Table of formation energy and c-axis product of resistivity and mean free path for crystals of space group P3m1

Calculations with r2SCAN in the unnamed code give the formation energy and c-axis product of resistivity and mean free path of 18 crystals of space group P3m1. The table collects the results.

| crystal | formation energy (eV/atom) | c-axis product of resistivity and mean free path (×10⁻¹⁶ Ω m²) |
|---|---|---|
| Ag2AuSb | 0.1665 | 12.26 |
| In2CuAg | 0.1462 | 10.05 |
| GaCuAg | 0.0683 | 9.42 |
| WSi2C3 | 0.0588 | 53.22 |
| AlAg | -0.0114 | 13.87 |
| WMoSiGe | -0.0278 | 13.86 |
| Al2CuAu | -0.0770 | 12.27 |
| Cu3AgPt2 | -0.0770 | 14.76 |
| TaWMo | -0.0994 | 8.34 |
| In2Ni2Au | -0.1688 | 17.36 |
| In3NiPd | -0.3735 | 20.32 |
| Ti2AlPt | -0.4768 | 57.75 |
| NbMoN | -0.5137 | 5.96 |
| Al3NiCuRu | -0.5534 | 9.60 |
| NbGaN2 | -0.5575 | 13.10 |
| Ta3MoN2 | -0.7054 | 13.06 |
| AlMoN2 | -0.7458 | 8.97 |
| NbAlN2 | -1.0281 | 14.07 |

Of all entries, Ti2AlPt has the largest c-axis product of resistivity and mean free path (57.75 ×10⁻¹⁶ Ω m²). At the other end stands NbMoN, with 5.96 ×10⁻¹⁶ Ω m². Knowing the c-axis product of resistivity and mean free path of a crystal in this table does not tell us much about its formation energy. Take WMoSiGe, with a c-axis product of resistivity and mean free path of 13.86 ×10⁻¹⁶ Ω m², and NbAlN2, with 14.07 ×10⁻¹⁶ Ω m². The two are close. The formation energy, at -0.0278 eV/atom and -1.0281 eV/atom, is not.